# Table of crystals that contain magnesium with their computed band gap and volume per atom

What you see in the table are the band gap and volume per atom of 13 crystals that contain magnesium, calculated with LDA using SIESTA. The mean atomic mass is just the formula's atomic masses averaged, so it is not an output of the calculations.

```
crystal                mean atomic mass (u)  band gap (eV)  volume per atom (Å³)
MgZnBr4 (C2/m)                         68.2            3.5                 24.60
MgTiO3 (P4mm)                          24.0            2.7                 11.57
Mg3AsH3 (Pm-3m)                        21.6            1.8                 16.52
Mg2TeSe (P-6m2)                        63.8            1.1                 22.84
MgPbS2 (R3m)                           73.9            1.1                 27.54
MgGeO2 (Amm2)                          32.2            1.0                 11.37
MgPbS2 (R-3m)                          73.9            0.7                 21.20
MgZn2Cd3O6 (P31m)                      49.0            0.3                 13.53
Mg10GeBi (C2)                          43.7            0.0                 21.62
Mg2Bi (P6/mmm)                         85.9            0.0                 25.05
MgAl (P2/m)                            25.6            0.0                 18.90
Mg4As2S (P3m1)                         39.9            0.0                 26.53
MgCuSb (half-Heusler)                  69.9            0.0                 19.21
```

In this table there is no clear connection between the mean atomic mass and the band gap. As a rule, band gaps from LDA are smaller than measured ones.